Here you find 11 films that contain fluorine with their band gap, surface energy and electron affinity, all calculated with LDA using Quantum ESPRESSO.

```
crystal          crystal structure    film  band gap (eV)  surface energy (J/m²)  electron affinity (eV)
RbF(001)                 rock salt  10.9 Å          5.119                    0.2                    0.95
Cs2ZrF6(10-10)               P-3m1   5.4 Å          6.624                    0.3                    0.89
NaF(001)                 rock salt   9.0 Å          5.977                    0.4                    1.21
RbLaF4(11-20)                 R-3m   4.2 Å          6.061                    0.5                    1.46
Cs2NaScF6(110)               Fm-3m  12.1 Å          6.099                    0.5                    1.95
LiF(001)                 rock salt   9.8 Å          7.171                    0.5                    0.86
PbClF(100)                  P4/nmm   6.0 Å          3.086                    0.5                    3.22
BaCuTeF(100)                P4/nmm   6.5 Å          0.733                    0.6                    2.45
Sr2CaF6(11-20)               P-3m1   3.9 Å          6.018                    0.6                    1.40
MgZnF4(100)                   Cmmm   6.5 Å          4.584                    0.7                    4.96
CaHfO2F2(11-20)                R3m   3.7 Å          4.649                    0.8                    1.87
```

Of all entries, MgZnF4(100) has the largest electron affinity, at 4.96 eV, and LiF(001) the smallest, at 0.86 eV. Crystals with a larger electron affinity mostly have a smaller band gap. Not every pair fits. The band gap of Cs2NaScF6(110) is larger than that of RbF(001) (6.099 eV against 5.119 eV), although the electron affinity of Cs2NaScF6(110) is larger (1.95 eV against 0.95 eV). I also find an exception in RbLaF4(11-20) and NaF(001). With a larger electron affinity than NaF(001) (1.46 eV versus 1.21 eV), RbLaF4(11-20) still has a larger band gap, 6.061 eV versus 5.977 eV.